Crystals of space group Pm, minimum direct gap, effective hole mass and volume per atom

For 8 crystals of space group Pm, minimum direct gap, effective hole mass and volume per atom were calculated with PBE in VASP, and the table gives the results. The mean atomic mass is not a calculated result but follows from the formula.

| crystal | minimum direct gap (eV) | hole mass (mₑ) | mean atomic mass (u) | volume per atom (Å³) |
|---|---|---|---|---|
| Cu5AgI6 | 1.06 | 0.43 | 98.9 | 29.326 |
| Sc3Al3In2N8 | 1.72 | 0.68 | 34.8 | 13.283 |
| V3Sb3N8 | 0.77 | 0.75 | 45.0 | 17.189 |
| Y3Sc4InN8 | 0.50 | 0.44 | 42.1 | 12.966 |
| Mg3CdHg2Te6 | 0.42 | 0.13 | 112.7 | 35.544 |
| AlGa5P6 | 1.68 | 0.22 | 46.8 | 20.850 |
| Si5GeN8 | 4.08 | 1.10 | 23.2 | 10.944 |
| YScGaN3 | 1.12 | 0.59 | 40.9 | 12.282 |

- As a rule, though not in every case, the crystals with a larger volume per atom also have a higher mean atomic mass.
- The tendency fails for Sc3Al3In2N8 and Y3Sc4InN8: volume per atom 13.283 Å³ against 12.966 Å³, mean atomic mass 34.8 u against 42.1 u. The crystal with the larger volume per atom, Sc3Al3In2N8, has the lower mean atomic mass.
- Volume per atom ranges from 10.944 Å³ for Si5GeN8 to 35.544 Å³ for Mg3CdHg2Te6.

These calculations do not show whether all of these crystals can be made, and some exist only on paper.